Crystals that contain nitrogen compared by lattice thermal conductivity at 300 K and mean nearest-neighbour distance

The table lists the lattice thermal conductivity at 300 K and mean nearest-neighbour distance of 11 crystals that contain nitrogen, calculated with PET-OMat-S in UPET 0.3.1. Mean atomic masses come from the chemical formulas, not from the calculations.

```
crystal   structure  lattice thermal conductivity at 300 K (W/(m K))  mean nearest-neighbour distance (Å)  mean atomic mass (u)
AlB3N4       P6_3mc                                            48.67                                1.624                    14
Mg2NF      I4_1/amd                                            12.73                                2.144                    20
Al3PN2       Cmc2_1                                            57.96                                1.993                    23
ScAlN2         R-3m                                            16.42                                2.126                    25
GaAlN2       Pmc2_1                                           111.74                                1.917                    31
GaAlN2       Pmn2_1                                           114.28                                1.914                    31
Ca2ZnN2      I4/mmm                                             9.16                                2.066                    35
Y2ScAlN4       R-3m                                             4.65                                2.277                    38
Sc2InN3        P3m1                                            47.21                                2.122                    41
Ga4AsN3       P-43m                                            24.07                                2.080                    49
ScIn2N3        Immm                                             8.80                                2.297                    53
```

On the whole, entries whose mean nearest-neighbour distance is larger show a lower lattice thermal conductivity at 300 K. Despite a mean nearest-neighbour distance of 2.126 Å, larger than the 2.066 Å of Ca2ZnN2, ScAlN2 has a lattice thermal conductivity at 300 K of 16.42 W/(m K), which is higher than the 9.16 W/(m K) of Ca2ZnN2.